**Crystals that contain aluminium: elastic constant C11, shear modulus and volume per atom**

The following table gives the elastic constant C11, shear modulus and volume per atom for 9 crystals that contain aluminium. The values are results of MACE-MPA-0 calculations run in MACE 0.3.16.

| crystal | structure | C11 (GPa) | shear modulus (GPa) | volume per atom (Å³) |
|---|---|---|---|---|
| La3Al | Cu3Au type | 61.8 | 24 | 30.91 |
| AlInS3 | R-3c | 126.3 | 24 | 19.69 |
| ThAl3 | P6_3/mmc | 135.5 | 42 | 21.02 |
| BaAl2SnO6 | P4/mmm | 193.7 | 37 | 11.34 |
| Al3Pd3PtGe | R3 | 207.5 | 55 | 14.79 |
| TiAl10W | P312 | 208.1 | 67 | 15.41 |
| AlCoCuRh | F-43m | 219.2 | 67 | 12.64 |
| Al2InN3 | P3m1 | 317.4 | 87 | 12.23 |
| ScAlInN3 | P3m1 | 376.1 | 109 | 10.99 |

The shear modulus and the elastic constant C11 show a broad tendency to go together. Crystals with a higher shear modulus mostly also have a higher elastic constant C11. The trend does not hold for all pairs. The shear modulus of ThAl3 is higher than that of BaAl2SnO6 (42 GPa against 37 GPa), but its elastic constant C11 is lower (135.5 GPa against 193.7 GPa). The elastic constant C11 ranges from 61.8 GPa for La3Al to 376.1 GPa for ScAlInN3. A comparison of group means shows that the 3 crystals that contain indium average 273.3 GPa in elastic constant C11, and the others 171.0 GPa.